The table below lists the density of states near the Fermi level, density and mean nearest-neighbour distance of 15 crystals that contain iridium, calculated with PBEsol in the unnamed plane-wave code. We did not compute the mean atomic mass. It was obtained from the chemical formula.

```
crystal        structure  mean atomic mass (u)  DOS within 0.2 eV of the Fermi level (states/eV per atom)  density (g/cm³)  mean nearest-neighbour distance (Å)
PtIrSi2           P2_1/m                110.87                                                      0.132             12.7                                 2.41
NbAl5Ir2          I4/mmm                 76.53                                                      0.136              8.6                                 2.59
AlIr2W            P4/mmm                148.82                                                      0.240             17.6                                 2.63
Ni2PdIrSi2Ge2         Pm                 77.18                                                      0.301              9.3                                 2.35
Co2IrSi6           P-3m1                 53.18                                                      0.321              6.6                                 2.30
YIr2Si2           I4/mmm                105.90                                                      0.341             10.9                                 2.53
Zr3Al3PdIr2        P-62m                 93.94                                                      0.454              9.1                                 2.66
Al4NiIr2Ru          R-3m                 81.52                                                      0.459             10.5                                 2.53
Ti2NiIrSi4            Pm                 57.37                                                      0.469              7.0                                 2.39
AlCuIrRu            P4mm                 95.95                                                      0.864             12.3                                 2.53
IrRu                R-3m                146.64                                                      0.890             17.8                                 2.68
TiIrRuW             P4mm                131.25                                                      0.958             14.7                                 2.56
NiIr3             P4/mmm                158.84                                                      1.118             20.0                                 2.61
MnCoIr              Imma                102.03                                                      1.216             12.6                                 2.50
NiAgIr2           P4/mmm                137.75                                                      1.403             16.6                                 2.65
```

As a tendency, a higher density went with a higher mean atomic mass in this table. Comparing Ni2PdIrSi2Ge2 with Zr3Al3PdIr2 gave an exception. Ni2PdIrSi2Ge2 had a higher density, 9.3 g/cm³ against 9.1 g/cm³, and still a mean atomic mass that was lower, 77.18 u against 93.94 u. NiIr3 came out with the highest density, 20.0 g/cm³, while Co2IrSi6 had the lowest density, 6.6 g/cm³. Averaged over the 5 crystals that contain silicon, the density was 9.3 g/cm³. For the remaining crystals the mean was 14.0 g/cm³.